MACE 0.3.16 was used with MACE-MPA-0 to calculate the maximum zone-centre phonon frequency without LO shift, formation energy, volume per atom and elastic constant C11 of 11 crystals that contain silver. The table gives the results.

```
crystal   structure  max. phonon at Γ, no LO shift (cm⁻¹)  formation energy (eV/atom)  volume per atom (Å³)  C11 (GPa)
NiCu2Ag      P4/mmm                                219.83                       0.136                  13.2     169.28
NiAg           R-3m                                211.43                       0.287                  14.5     215.27
CoAg        WC type                                188.58                       0.453                  14.7     240.31
AlCuAg         P3m1                                257.39                      −0.031                  15.2     135.30
Ti2CuAg        P4mm                                279.85                      −0.073                  15.9     159.43
AlCuAg2        P3m1                                270.44                      −0.026                  16.0     122.96
GaCdAgPt      F-43m                                148.32                      −0.123                  17.4      83.86
MnAgPtSn      F-43m                                151.61                      −0.162                  17.4     124.32
Ag6IClO2     P4/mmm                                372.60                      −0.210                  19.1      77.76
Ag2AuSn     Heusler                                115.93                      −0.008                  19.6      59.28
TlAgSe2        P3m1                                154.04                      −0.175                  30.3      47.66
```

In most pairs of crystals, the one with the larger volume per atom has the lower elastic constant C11. CoAg and NiCu2Ag break the tendency. With 14.7 Å³, the volume per atom of CoAg is larger than the 13.2 Å³ of NiCu2Ag. Its elastic constant C11, 240.31 GPa, is higher than the 169.28 GPa of NiCu2Ag.